The table below lists the Young's modulus and elastic constant C33 of 16 crystals of space group I4/mmm. All values were calculated with PBE in VASP 6.6.1.

\begin{tabular}{lrr}
\hline
crystal & Young's modulus (GPa) & C33 (GPa) \\
\hline
Ta2NbC3 & 507.10 & 689 \\
Ti2Zn & 125.97 & 127 \\
Zr2Zn & 93.83 & 110 \\
Sc3In2N5 & 293.85 & 295 \\
Hf3BC2 & 361.29 & 467 \\
TiW2 & 160.45 & 316 \\
Ba2HfO4 & 151.55 & 183 \\
HfTa2C3 & 513.56 & 657 \\
TaNb2 & 128.64 & 263 \\
LiAl3 & 89.56 & 102 \\
Hf2Zn & 143.69 & 137 \\
Na4MgTe2Br2 & 34.85 & 28 \\
NaAgS & 14.25 & 47 \\
Al3Mo2 & 159.27 & 252 \\
Sc2BN3 & 193.16 & 458 \\
Fe2Ni & 135.03 & 287 \\
\hline
\end{tabular}

In general, the elastic constant C33 rises with the Young's modulus, though not in every case. The tendency does not hold for Ba2HfO4 and TaNb2: Ba2HfO4 has the higher Young's modulus, 151.55 GPa against 128.64 GPa, but a lower elastic constant C33, 183 GPa against 263 GPa. The tendency is broken once more by Al3Mo2 in comparison with Fe2Ni. Of the two, Al3Mo2 shows the higher Young's modulus, 159.27 GPa as opposed to 135.03 GPa. Its elastic constant C33 of 252 GPa is lower than that of Fe2Ni, which is 287 GPa. Among the 3 entries that contain carbon, the mean Young's modulus is 460.65 GPa. Among the other entries, it is 132.62 GPa.